Listed here are densities of states at the Fermi level for 6 crystals that contain tantalum. The values were obtained from calculations with revPBE in FLEUR MaX-R8.1. Structural relaxation had been carried out separately, with PBEsol, prior to these calculations. The mean atomic mass is derived from the chemical formula rather than from the calculations.

```
crystal    structure  DOS at the Fermi level (states/eV per atom)  mean atomic mass (u)
TaNbN2         P-6m2                                        0.184                  75.5
Li2TaOsO6         R3                                        0.352                  48.1
TiTa            P3m1                                        1.471                 114.4
TiTa            R-3m                                        1.475                 114.4
TiTa            Cmmm                                        1.733                 114.4
TiTa       CsCl type                                        2.099                 114.4
```

- Of the listed crystals, TiTa (CsCl type) has the highest density of states at the Fermi level, at 2.099 states/eV per atom, and TaNbN2 the lowest, at 0.184 states/eV per atom.
- Crystals with a higher mean atomic mass mostly have a higher density of states at the Fermi level as well.
- Not all crystals follow this pattern. For TaNbN2, the mean atomic mass is 75.5 u and thus higher than the 48.1 u of Li2TaOsO6, while the density of states at the Fermi level of TaNbN2 (0.184 states/eV per atom) is lower than that of Li2TaOsO6 (0.352 states/eV per atom).